The table lists volume per atom and band gap for 11 crystals that contain magnesium. We compute all values with PBEsol in the unnamed code.

```
crystal       structure  volume per atom (Å³)  band gap (eV)
Mg4SiSnO8         F-43m                10.429          3.121
BaMgTi2O6           R3m                12.292          2.541
MgCdSi2As4          I-4                23.463          1.113
MgPb3Te2Se2         R3m                28.875          0.416
MgHg3SO3           P3m1                18.346          0.000
MgHg4Te4Se          R3m                33.118          0.000
MgAl3B8            C2/m                 8.599          0.000
MgSnAsP             R3m                26.222          0.000
MgZnCdSnO4         Pmmm                12.350          0.000
MgGa3        Cu3Au type                17.707          0.000
MgZr2As3Cl       P4/mmm                21.550          0.000
```

Comparing the band gap with the volume per atom across the table reveals no clear pattern. Among these crystals, 4 contain oxygen. Their volume per atom averages 13.354 Å³, while the rest average 22.791 Å³.